# Computed minimum direct gaps: crystals that contain rubidium

The minimum direct gaps of 8 crystals that contain rubidium in this table come from AM05 calculations in VASP. The crystal structures were relaxed beforehand with r2SCAN. Mean atomic mass is fixed by the formula, so it is not a result of these calculations.

| crystal | mean atomic mass (u) | minimum direct gap (eV) |
|---|---|---|
| Rb3W2Cl9 (P6_3/mmc) | 67.4 | 1.25 |
| Rb2IBrO6 (R3m) | 47.4 | 3.41 |
| Rb2KInF6 (Fm-3m) | 43.9 | 5.63 |
| RbKNb2O6 (R3m) | 40.6 | 2.45 |
| Rb2KAsF6 (Fm-3m) | 39.9 | 4.57 |
| Rb2KScF6 (Fm-3m) | 36.9 | 6.69 |
| Rb2KAlF6 (Fm-3m) | 35.1 | 6.82 |
| RbKCa2F6 (Fm-3m) | 31.9 | 6.50 |

Where the minimum direct gap is larger, the mean atomic mass is usually lower. Compare Rb2IBrO6 and RbKNb2O6: the minimum direct gap is larger for Rb2IBrO6 (3.41 eV, against 2.45 eV), but the mean atomic mass is higher (47.4 u, against 40.6 u). Mean minimum direct gap: 6.04 eV for the 5 crystals that contain fluorine, 2.37 eV for the rest. The minimum direct gap is largest for Rb2KAlF6, at 6.82 eV, and smallest for Rb3W2Cl9, at 1.25 eV.